## Crystals that contain phosphorus: calculated minimum direct gap, effective electron mass and mean nearest-neighbour distance

The minimum direct gap, effective electron mass and mean nearest-neighbour distance shown here for 10 crystals that contain phosphorus were obtained by calculation, with LDA as the method and GPAW 26.7.0 as the program.

| crystal | structure | minimum direct gap (eV) | electron mass (mₑ) | mean nearest-neighbour distance (Å) |
|---|---|---|---|---|
| AlP | zinc blende | 3.2 | 0.314 | 2.3541 |
| Al2AsP | R3m | 2.1 | 0.310 | 2.3768 |
| Ga2BP3 | I-4m2 | 0.5 | 0.321 | 2.1862 |
| Na3P | P6_3/mmc | 0.5 | 0.084 | 2.8203 |
| Al2AsP | P-4m2 | 1.3 | 0.288 | 2.3836 |
| NaCaP | P-62m | 1.3 | 0.290 | 2.8468 |
| Al4As3P | Pmm2 | 1.3 | 0.296 | 2.4000 |
| Al4SbAsP2 | Pmm2 | 0.6 | 0.268 | 2.4164 |
| AlGa2As2P | I-4m2 | 1.3 | 0.082 | 2.4007 |
| Li3P | P6_3/mmc | 2.0 | 0.279 | 2.4316 |

Of all the crystals listed, NaCaP has the largest mean nearest-neighbour distance (2.8468 Å) and Ga2BP3 the smallest (2.1862 Å). There is an inverse tendency here: a larger effective electron mass usually comes with a smaller mean nearest-neighbour distance. NaCaP does not fit this tendency: its effective electron mass is larger than that of AlGa2As2P (0.290 mₑ against 0.082 mₑ), yet its mean nearest-neighbour distance is larger (2.8468 Å against 2.4007 Å).